My calculations with PBE in VASP gave the lattice parameters a of the 8 crystals of the Cu3Au type that contain carbon shown in the table. Unlike the other columns, the mean atomic mass comes from the formula and not from the calculations.

```
crystal  mean atomic mass (u)  a (Å)
Sn3C                     92.0  4.496
Cd3C                     87.3  4.177
HfC3                     53.6  3.366
Ti3C                     38.9  3.709
FeC3                     23.0  3.088
TiC3                     21.0  3.198
SiC3                     16.0  3.214
AlC3                     15.8  3.216
```

In general I found that a higher mean atomic mass goes together with a larger lattice parameter a, but not in every case. I noticed at least one case that does not fit. With 23.0 u, the mean atomic mass of FeC3 is higher than the 15.8 u of AlC3, but the lattice parameter a of FeC3 is smaller, at 3.088 Å against 3.216 Å. I found the largest lattice parameter a for Sn3C, at 4.496 Å, while the smallest belongs to FeC3, at 3.088 Å.